Using LDA in FLEUR, we calculated the effective electron mass and band gap of 9 crystals that contain fluorine, and the results are listed below. For the record, PBE was used to relax the crystal structures before these values were calculated. Mean atomic mass needs no calculation of the crystal. It is fixed by the formula. Band gaps from LDA usually come out smaller than measured ones.

| crystal | structure | electron mass (mₑ) | band gap (eV) | mean atomic mass (u) |
|---|---|---|---|---|
| K2MgZnF6 | Fm-3m | 0.51 | 5.3 | 28.2 |
| CaCdF4 | Pmmn | 0.54 | 3.9 | 38.1 |
| CsNaF2 | P4/mmm | 0.52 | 3.7 | 48.5 |
| CsKF2 | P4/mmm | 0.48 | 4.6 | 52.5 |
| CsRbCd2F6 | Fm-3m | 0.40 | 2.9 | 55.7 |
| Cd2PbF6 | I4/mmm | 0.44 | 2.4 | 60.7 |
| CsRbF2 | P4/mmm | 0.44 | 4.7 | 64.1 |
| La4N3F3 | P2/m | 0.57 | 0.8 | 65.5 |
| CsAgF2 | P4/mmm | 0.43 | 1.3 | 69.7 |

Of all entries, K2MgZnF6 has the largest band gap at 5.3 eV, and La4N3F3 has the smallest band gap at 0.8 eV. There is a general tendency for the mean atomic mass to be lower in crystals whose band gap is larger. Counterexample: CsRbF2, band gap 4.7 eV, mean atomic mass 64.1 u, against CsNaF2, band gap 3.7 eV, mean atomic mass 48.5 u. The band gap is larger for CsRbF2, the mean atomic mass higher. Moving one element down its group gives the series CsNaF2 3.7 eV, CsKF2 4.6 eV, CsRbF2 4.7 eV. The band gap increases at each step.